The numbers in this table are calculated, not measured: band gaps for 19 crystals of space group P4_2/mnm, from PBE runs in VASP 6.6.1. Mean atomic mass comes straight from the formula, not from the calculations.

| crystal | mean atomic mass (u) | band gap (eV) |
|---|---|---|
| SiO2 | 20.03 | 5.02 |
| SiGeO4 | 27.45 | 4.04 |
| MgS | 28.18 | 3.34 |
| ZnS | 48.72 | 2.17 |
| AlP | 28.98 | 1.79 |
| CdS | 72.23 | 1.20 |
| InP | 72.90 | 0.57 |
| ZrS2 | 51.78 | 0.50 |
| GaAs | 72.32 | 0.21 |
| Al3Fe | 34.20 | 0.15 |
| ZnO | 40.69 | 0.03 |
| PtS2 | 86.40 | 0.00 |
| P | 30.97 | 0.00 |
| Al3BN2 | 19.96 | 0.00 |
| CoPdO2 | 49.34 | 0.00 |
| GaSi2S2 | 38.00 | 0.00 |
| Si2Ge3 | 54.81 | 0.00 |
| Mg2O | 21.54 | 0.00 |
| Rb2Si | 66.34 | 0.00 |

Mean atomic mass and band gap look unrelated in this set, at least as far as we can tell from the table.